The numbers below are calculated, not measured: density of states near the Fermi level, Fermi velocity and mean nearest-neighbour distance for 11 crystals that contain platinum, obtained with WC in SIESTA. The mean atomic mass column needs no calculation at all, since the formula fixes it.

```
crystal,structure,DOS within 0.2 eV of the Fermi level (states/eV per atom),mean Fermi velocity (×10⁵ m/s),mean nearest-neighbour distance (Å),mean atomic mass (u)
CuAgPtSn,F-43m,0.331,9.93,2.758,121.3
Mg2PdPt,Heusler,0.357,8.01,2.728,87.5
Al2Pt,antifluorite,0.394,9.95,2.574,83.0
PtSi,I-4m2,0.465,7.54,2.479,111.6
HfPt2,I4/mmm,0.572,4.12,2.787,189.6
FeCoNiPt,Pmmm,0.730,3.66,2.550,92.1
FePt3,Cu3Au type,1.061,3.27,2.734,160.3
AgPt3,I4/mmm,1.313,2.77,2.797,173.3
FePt,CsCl type,1.353,3.10,2.618,125.5
PtRu,P4/mmm,1.372,4.73,2.708,148.1
NbPt,CsCl type,1.487,4.54,2.788,144.0
```

On the whole, mean atomic mass and mean nearest-neighbour distance rise together here. Where the mean atomic mass is higher, the mean nearest-neighbour distance is usually larger as well. Compare PtRu with CuAgPtSn. Although PtRu has the higher mean atomic mass, 148.1 u against 121.3 u, its mean nearest-neighbour distance of 2.708 Å is smaller than that of CuAgPtSn, 2.758 Å. A further case is PtSi against Mg2PdPt. With 111.6 u against 87.5 u, PtSi has the higher mean atomic mass, but its mean nearest-neighbour distance is smaller: 2.479 Å against 2.728 Å. The mean nearest-neighbour distance ranges from 2.479 Å for PtSi up to 2.797 Å for AgPt3.